# Table of minimum optical phonon frequency, lattice parameter b and volume per atom for crystals of space group Fddd

The table below contains 10 crystals of space group Fddd, together with their minimum optical phonon frequency, lattice parameter b and volume per atom as calculated in MACE with MACE-MPA-0.

| crystal | min. optical phonon at Γ (cm⁻¹) | b (Å) | volume per atom (Å³) |
|---|---|---|---|
| VSi2 | 200.52 | 7.92 | 12.56 |
| TiSi2 | 181.90 | 8.18 | 14.00 |
| NbSi2 | 176.39 | 8.32 | 14.77 |
| TaSi2 | 129.69 | 8.27 | 14.52 |
| WSi2 | 128.61 | 8.03 | 13.43 |
| NbGe2 | 107.82 | 8.68 | 16.40 |
| HfSi2 | 100.13 | 8.57 | 16.13 |
| In2Ru | 46.37 | 8.88 | 18.65 |
| Rb2Pd3Te4 | 15.76 | 11.90 | 31.96 |
| SrMn2O4 | -71.45 | 9.38 | 13.40 |

The minimum optical phonon frequency ranges from -71.45 cm⁻¹ for SrMn2O4 to 200.52 cm⁻¹ for VSi2. As a general tendency, the minimum optical phonon frequency is lower where the lattice parameter b is larger. One exception concerns NbSi2 and WSi2. The lattice parameter b is larger for NbSi2 (8.32 Å) than for WSi2 (8.03 Å), while the minimum optical phonon frequency of NbSi2, at 176.39 cm⁻¹, is higher than that of WSi2, at 128.61 cm⁻¹. The mean minimum optical phonon frequency is 152.87 cm⁻¹ for the 6 crystals that contain silicon and 24.62 cm⁻¹ for the others. For VSi2 200.52 cm⁻¹, NbSi2 176.39 cm⁻¹, TaSi2 129.69 cm⁻¹, where one element is replaced by the next one down its group, the minimum optical phonon frequency decreases at each step. Negative values in the phonon table are to be read as imaginary frequencies. Where one occurs, the structure in this form is not stable.